The table below lists the work function, surface energy and density of states near the Fermi level of 10 films with (001) faces, all calculated with PBEsol in VASP.

| crystal | crystal structure | film | work function (eV) | surface energy (J/m²) | DOS within 0.2 eV of the Fermi level (states/eV per atom) |
|---|---|---|---|---|---|
| Al4Ga(001) | C2/m | 12.1 Å | 4.1 | 1.006 | 0.3 |
| WMo2(001) | I4/mmm | 4.7 Å | 4.2 | 3.794 | 2.0 |
| TaNi3(001) | Pmmn | 4.5 Å | 4.5 | 2.907 | 0.8 |
| LaMnSi2(001) | Cmcm | 10.0 Å | 3.7 | 1.589 | 0.6 |
| CaBi2(001) | Cmcm | 11.3 Å | 3.8 | 0.644 | 0.6 |
| Zr3CN2(001) | Immm | 14.6 Å | 2.5 | 2.646 | 0.3 |
| PdSi(001) | Pnma | 15.2 Å | 4.7 | 1.806 | 0.4 |
| Al4Co3(001) | C2/m | 4.5 Å | 4.3 | 1.872 | 1.1 |
| In(001) | I4/mmm | 9.0 Å | 4.0 | 0.491 | 0.5 |
| La(001) | fcc | 5.1 Å | 2.9 | 0.862 | 2.6 |

No clear relation between the density of states near the Fermi level and the surface energy is apparent in this table.